## Density of states near the Fermi level, minimum optical phonon frequency and mean nearest-neighbour distance calculated for crystals of space group P-6m2

The 6 crystals of space group P-6m2 in the table below were treated with optB88-vdW in SIESTA, and their calculated density of states near the Fermi level, minimum optical phonon frequency and mean nearest-neighbour distance are listed.

| crystal | DOS within 0.2 eV of the Fermi level (states/eV per atom) | min. optical phonon at Γ (cm⁻¹) | mean nearest-neighbour distance (Å) |
|---|---|---|---|
| TaNbP2 | 0.22 | 178.7 | 2.553 |
| TaMoS4 | 0.41 | 26.8 | 2.461 |
| TaCrS4 | 0.45 | 24.6 | 2.409 |
| TaNbC2 | 0.84 | 110.9 | 2.277 |
| TaNbN2 | 0.07 | 175.9 | 2.237 |
| TaWN2 | 0.44 | 119.5 | 2.220 |

A higher minimum optical phonon frequency is, on the whole, accompanied by a lower density of states near the Fermi level. The comparison of TaNbP2 with TaNbN2 runs counter to this trend. Although TaNbP2 has the higher minimum optical phonon frequency of the two (178.7 cm⁻¹ against 175.9 cm⁻¹), its density of states near the Fermi level is higher (0.22 states/eV per atom against 0.07 states/eV per atom). TaNbC2 shows the highest density of states near the Fermi level (0.84 states/eV per atom) and TaNbN2 the lowest (0.07 states/eV per atom).